# Point defects in crystals that contain carbon compared by density of states near the Fermi level and defect formation energy

The following values of the density of states near the Fermi level and defect formation energy refer to 13 point defects in crystals that contain carbon and were obtained from r2SCAN calculations performed with GPAW.

| crystal | crystal structure | defect | DOS within 0.4 eV of the Fermi level (states/eV per atom) | defect formation energy (eV) |
|---|---|---|---|---|
| Si3Ge3C2 | P3m1 | C vacancy (next to 3 Ge and 1 Si), cell of 31 atoms | 0.14 | 0.033 |
| ZrHf2CN2 | P-3m1 | Zr vacancy, cell of 23 atoms | 0.17 | 2.813 |
| Hf4TaC5 | I4/m | C vacancy (next to 4 Hf and 2 Ta), cell of 29 atoms | 0.17 | 1.373 |
| Zr3TiC4 | Pm-3m | Ti vacancy, cell of 31 atoms | 0.28 | 8.273 |
| HfTiCN | R3m | C vacancy, cell of 27 atoms | 0.30 | 1.759 |
| Hf4BC3 | Pm-3m | Hf vacancy (next to 2 B and 4 C), cell of 31 atoms | 0.31 | 8.993 |
| TaNb2CN2 | P3m1 | Ta vacancy, cell of 23 atoms | 0.31 | 4.112 |
| NbC | rock salt | Nb vacancy, cell of 53 atoms | 0.31 | 4.078 |
| MgZrInC | P-6m2 | Mg-on-In antisite (next to 6 In and 6 Zr), cell of 32 atoms | 0.32 | 1.116 |
| NbAlWC | P-6m2 | W vacancy, cell of 31 atoms | 0.35 | 1.136 |
| Nb3CN2 | P-6m2 | N-on-C antisite, cell of 24 atoms | 0.36 | -2.049 |
| Ta3NbSiC3 | Immm | C vacancy (next to 2 Nb and 4 Ta), cell of 31 atoms | 0.43 | 0.646 |
| W2C | P-31m | W interstitial, cell of 28 atoms | 0.43 | 6.776 |

Comparing the density of states near the Fermi level with the defect formation energy across the table reveals no evident trend. The 4 crystals that contain hafnium have a mean density of states near the Fermi level of 0.24 states/eV per atom, against 0.33 states/eV per atom for the remaining entries.

The defects are neutral, and their energies refer to atoms exchanged with the pure elements.